### Distance to the site's neighbours, maximum gap near the Fermi level and change in volume per atom across tin-doped crystals

The numbers below are calculated, not measured: distance to the site's neighbours, maximum gap near the Fermi level and change in volume per atom for 16 tin-doped crystals, obtained with r2SCAN+D3(BJ)-ATM in the unnamed code.

```
crystal     crystal structure                      defect  mean distance to neighbours (Å)  max. gap near the Fermi level (eV)  change in volume (%)
BeTe              zinc blende  Sn-doped, cell of 54 atoms                            2.497                                 1.3                   0.1
LiNbO3                    R-3  Sn-doped, cell of 40 atoms                            2.068                                 4.1                   0.6
Sr3SiO                   Imma  Sn-doped, cell of 40 atoms                            3.603                                 0.4                   0.8
GaS                  P6_3/mmc  Sn-doped, cell of 32 atoms                            2.530                                 1.6                   1.0
Al5Ga3AsP7                R3m  Sn-doped, cell of 48 atoms                            2.533                                 1.6                   1.1
HfTi3O8                  Immm  Sn-doped, cell of 36 atoms                            2.050                                 2.4                   1.3
Zn2Si2As3P                 C2  Sn-doped, cell of 48 atoms                            2.547                                 1.4                   1.5
RuP3                      P-1  Sn-doped, cell of 48 atoms                            2.443                                 1.0                   1.7
Sc2Ge2O7                 C2/m  Sn-doped, cell of 33 atoms                            1.938                                 4.7                   1.8
VCu3S4                  P-43m  Sn-doped, cell of 32 atoms                            2.419                                 1.2                   2.1
GaInN2                     Cm  Sn-doped, cell of 36 atoms                            2.097                                 0.6                   2.3
SiS2                   P2_1/c  Sn-doped, cell of 36 atoms                            2.399                                 3.1                   2.3
Na3VO4                  I-42m  Sn-doped, cell of 32 atoms                            1.952                                 3.9                   3.0
GeO2                     Pbcn  Sn-doped, cell of 24 atoms                            2.022                                 2.7                   3.7
Zn2PN3                 Cmc2_1  Sn-doped, cell of 36 atoms                            2.007                                 2.6                   4.0
SrSiO3       cubic perovskite  Sn-doped, cell of 40 atoms                            1.995                                 3.4                   4.4
```

The largest maximum gap near the Fermi level in the table belongs to Sn-doped Sc2Ge2O7 (4.7 eV). The smallest belongs to Sn-doped Sr3SiO (0.4 eV). On the whole, maximum gap near the Fermi level and distance to the site's neighbours move in opposite directions here. Where the maximum gap near the Fermi level is larger, the distance to the site's neighbours is usually smaller. Compare Sn-doped Al5Ga3AsP7 with Sn-doped GaInN2. Although Sn-doped Al5Ga3AsP7 has the larger maximum gap near the Fermi level, 1.6 eV against 0.6 eV, its distance to the site's neighbours of 2.533 Å is larger than that of Sn-doped GaInN2, 2.097 Å.